Here are the calculated density, mean nearest-neighbour distance, formation energy and density of states near the Fermi level of 14 crystals that contain molybdenum. Method: MS2, run in VASP 6.6.1.

```
crystal            structure  density (g/cm³)  mean nearest-neighbour distance (Å)  formation energy (eV/atom)  DOS within 0.2 eV of the Fermi level (states/eV per atom)
CoCuMo6                 Pm-3             10.1                                2.489                       0.160                                                       1.21
AlRu3Mo2              P4/mmm             10.3                                2.622                      −0.179                                                       0.87
TaW2MoP4                Amm2             10.9                                2.460                      −0.536                                                       0.37
WMo3N4                 P-6m2             11.0                                2.148                      −0.412                                                       0.33
AgMo                  P4/nmm             10.4                                2.684                       0.430                                                       0.73
TaMo2                 P4/mmm             12.8                                2.746                      −0.154                                                       0.47
CoMoSi          half-Heusler              7.3                                2.383                      −0.084                                                       1.02
Ta3MoC4                Pm-3m             13.2                                2.213                      −0.377                                                       0.39
Ti2NbMoSi4              Pmm2              5.5                                2.613                      −0.316                                                       0.46
BaMoO3      cubic perovskite              7.1                                2.185                      −2.548                                                       0.38
MoAs                  I4_1md              8.9                                2.536                      −0.256                                                       0.64
WMo                   P4/nmm             15.0                                2.720                      −0.004                                                       0.50
TaW2MoN4                Amm2             14.2                                2.176                      −0.450                                                       0.43
TiRu2Mo               P4/mmm             10.0                                2.624                      −0.289                                                       0.69
```

Crystals with a higher density of states near the Fermi level mostly have a higher formation energy as well. Not all crystals follow this. AlRu3Mo2 has a higher density of states near the Fermi level than WMo, 0.87 states/eV per atom against 0.50 states/eV per atom. Its formation energy, −0.179 eV/atom, is still lower than the −0.004 eV/atom of WMo.

This also happens for TiRu2Mo and TaMo2. TiRu2Mo has the higher density of states near the Fermi level, 0.69 states/eV per atom compared with 0.47 states/eV per atom. Still, the formation energy of TiRu2Mo is lower, −0.289 eV/atom compared with −0.154 eV/atom. Of the crystals, 4 contain tungsten. Their mean density of states near the Fermi level is 0.41 states/eV per atom, against 0.69 states/eV per atom for the others.